# Crystals of space group P3m1: shear modulus and elastic constant C44

The following values of the shear modulus and elastic constant C44 refer to 12 crystals of space group P3m1 and were obtained from PET-OMat-S calculations performed with UPET 0.3.1.

```
crystal,shear modulus (GPa),C44 (GPa)
HfTiVN3,137,169.6
Ta4WCN4,195,166.9
CrW3CN3,172,122.4
Y3Sc2AlN6,107,110.9
AlInNi2Cu2,37,51.5
Fe2Co2NiPd,58,41.8
NiCu3Pt,26,31.3
Al4In2As3P3,34,30.0
Ge3Pb,23,21.0
AlIn2Sb2P,23,20.4
Cu6Te2SeS3,11,11.2
KNaNbSe2,8,2.9
```

Among the crystals listed, Ta4WCN4 has the highest shear modulus, at 195 GPa, and KNaNbSe2 the lowest, at 8 GPa. Taken as a whole, the data suggest that a higher shear modulus is usually accompanied by a higher elastic constant C44. The tendency does not hold for Ta4WCN4 and HfTiVN3. With a shear modulus of 195 GPa, Ta4WCN4 exceeds HfTiVN3 (137 GPa) in this respect, but its elastic constant C44 of 166.9 GPa is lower than that of HfTiVN3, which is 169.6 GPa. For the subset of 4 crystals that contain nitrogen, the average shear modulus amounts to 153 GPa, whereas the other crystals give an average of 28 GPa.